## Calculated minimum direct gap and volume per atom of crystals that contain oxygen

This entry collects the minimum direct gap and volume per atom of 11 crystals that contain oxygen. The values are results of vdW-DF2 calculations performed with SIESTA. The column of mean atomic mass is derived from the chemical formulae rather than from the calculations.

| crystal | mean atomic mass (u) | minimum direct gap (eV) | volume per atom (Å³) |
|---|---|---|---|
| BeO (zinc blende) | 12.5 | 7.5 | 7.253 |
| Al2O3 (C2/m) | 20.4 | 4.6 | 10.140 |
| NiO2 (P6_3/mmc) | 30.2 | 0.9 | 11.476 |
| MgO (zinc blende) | 20.2 | 3.5 | 12.693 |
| Hf3TiO8 (C2/m) | 59.3 | 2.2 | 12.720 |
| SiO2 (P6_222) | 20.0 | 5.7 | 14.357 |
| Ta2O5 (Pmmn) | 63.1 | 2.9 | 14.640 |
| NaH2IO2 (Cmcm) | 30.7 | 2.1 | 14.941 |
| Zr8O13 (R-3) | 44.7 | 0.6 | 15.498 |
| Ta2O5 (Pbam) | 63.1 | 2.9 | 17.359 |
| KBrO3 (P2_1/m) | 33.4 | 3.6 | 19.114 |

In general, a larger volume per atom is accompanied by a higher mean atomic mass, though the relation is not strict. Compare KBrO3 and Ta2O5 (Pmmn): the volume per atom is larger for KBrO3 (19.114 Å³ against 14.640 Å³), whereas the mean atomic mass of KBrO3 is lower (33.4 u against 63.1 u). This does not follow the tendency. An additional case of this kind is given by SiO2 and NiO2, for which the larger volume per atom belongs to SiO2 (14.357 Å³, compared with 11.476 Å³ for NiO2), whereas the mean atomic mass of SiO2 is lower (20.0 u, compared with 30.2 u). A similar volume per atom, 14.357 Å³ for SiO2 and 14.640 Å³ for Ta2O5 (Pmmn), is accompanied here by a distinct difference in mean atomic mass, 20.0 u as compared with 63.1 u. The largest volume per atom in the table belongs to KBrO3 (19.114 Å³). The smallest is that of BeO (7.253 Å³).